We computed the lattice parameter a and density of 7 crystals of space group R-3m that contain germanium with vdW-DF-cx in SIESTA. The values are listed below. The column with the mean atomic mass contains no calculated values. These follow from the formula of each crystal.

```
crystal     mean atomic mass (u)  a (Å)  density (g/cm³)
ZrTiGe2                    71.09   3.80             6.31
Ge5Te2S3                   71.45   4.01             5.23
GeBi2P2I2                 115.19   4.10             6.70
Ge2TeSe                    87.96   4.13             5.92
GeBi2As2I2                127.75   4.20             7.02
GeBi2Te4                  143.00   4.36             7.31
GeBi2Sb2I2                141.13   4.37             7.01
```

The lattice parameter a ranges from 3.80 Å for ZrTiGe2 to 4.37 Å for GeBi2Sb2I2. Looking down the table, one sees that the mean atomic mass mostly follows the lattice parameter a: crystals with a larger lattice parameter a usually have a higher mean atomic mass.

Ge2TeSe is an exception to this trend: its lattice parameter a is larger than that of GeBi2P2I2 (4.13 Å against 4.10 Å), yet its mean atomic mass is lower (87.96 u against 115.19 u). The lattice parameter a increases at each step of the series GeBi2P2I2 4.10 Å, GeBi2As2I2 4.20 Å, GeBi2Sb2I2 4.37 Å, in which one element moves down its group while the rest stays the same.

Not all of these crystals are necessarily possible to make. Calculations like these cannot settle that, and some are known only on paper.